# Crystals of four elements: estimated Vickers hardness, longitudinal speed of sound and transverse speed of sound

For 8 crystals of four elements, estimated Vickers hardness, longitudinal speed of sound and transverse speed of sound were calculated with PBEsol, using VASP 6.6.1. The results are collected below.

```
crystal	structure	estimated Vickers hardness (GPa)	longitudinal speed of sound (km/s)	transverse speed of sound (km/s)
AlGa2SbAs2	P3m1	5.4	4.655	2.70
Ga4SbAsP2	Pmm2	6.6	5.106	2.97
GaIn3Sb2P2	Amm2	4.0	4.126	2.24
AlIn2As2P	Imm2	4.9	4.745	2.59
Al2Ga2SbAs3	Cmm2	5.7	5.004	2.85
Ga4SbAs2P	P3m1	5.7	4.742	2.71
Al2GaAsP2	P3m1	6.9	6.438	3.65
AlGaB2N4	P3m1	21.1	10.044	5.69
```

For most crystals, the higher the transverse speed of sound, the higher the longitudinal speed of sound. AlGa2SbAs2 and AlIn2As2P go against this. AlGa2SbAs2 has the higher transverse speed of sound (2.70 km/s against 2.59 km/s), yet its longitudinal speed of sound, 4.655 km/s, is lower than that of AlIn2As2P, 4.745 km/s. At 10.044 km/s, the longitudinal speed of sound of AlGaB2N4 is the highest in the table. At 4.126 km/s, that of GaIn3Sb2P2 is the lowest.